The table below lists the volumes per atom of 10 crystals that contain cadmium, calculated with PBEsol in Quantum ESPRESSO. The mean atomic mass follows from the formula alone and is not computed.

| crystal | structure | mean atomic mass (u) | volume per atom (Å³) |
|---|---|---|---|
| CdTiO3 | R-3c | 42 | 11.03 |
| In2CdSnO6 | P-6m2 | 56 | 13.67 |
| CdO | R3m | 64 | 16.25 |
| Zn2CdO3 | P31m | 49 | 13.13 |
| Mg2Zn2CdO5 | Imm2 | 37 | 12.56 |
| Ba2CdB6O12 | R-3 | 31 | 12.11 |
| NbCd3 | Cu3Au type | 108 | 18.86 |
| MnCdSe2 | R3m | 81 | 26.26 |
| Zn3CdSe2S2 | P3m1 | 66 | 22.03 |
| CdPd | WC type | 109 | 16.71 |

As a rule, though not without exception, a crystal with a higher mean atomic mass also has a larger volume per atom. An exception: CdPd has a higher mean atomic mass than MnCdSe2 (109 u and 81 u), but the volume per atom of CdPd, 16.71 Å³, is smaller than that of MnCdSe2, 26.26 Å³. Split the table into the 6 crystals that contain oxygen and the rest. The mean volume per atom is 13.12 Å³ for the first group and 20.96 Å³ for the second. The volume per atom is largest for MnCdSe2 and smallest for CdTiO3, at 26.26 Å³ and 11.03 Å³ respectively.